The table below lists the defect formation energy and density of states near the Fermi level of 8 cobalt interstitials, calculated with PBEsol in Quantum ESPRESSO 7.5.

```
crystal   crystal structure                             defect  defect formation energy (eV)  DOS within 0.4 eV of the Fermi level (states/eV per atom)
CoSi2              fluorite  Co interstitial, cell of 25 atoms                          1.24                                                      0.345
Co2NiS4              spinel  Co interstitial, cell of 29 atoms                          0.54                                                      0.456
Co3S4                 Fd-3m  Co interstitial, cell of 29 atoms                          0.48                                                      0.568
CoNiSi4                R-3m  Co interstitial, cell of 25 atoms                          0.12                                                      0.214
CoNi3Si8              Pm-3m  Co interstitial, cell of 25 atoms                          0.05                                                      0.202
Co3NiSi8               Cmmm  Co interstitial, cell of 25 atoms                         -0.08                                                      0.278
CoIrSi4                R-3m  Co interstitial, cell of 25 atoms                         -0.19                                                      0.337
Al6CoRu3               P3m1  Co interstitial, cell of 31 atoms                         -1.71                                                      0.551
```

Across the table, the density of states near the Fermi level does not follow the defect formation energy in any obvious way.

Here the defects carry no charge, and the energies refer to atoms taken from or given to the pure elements.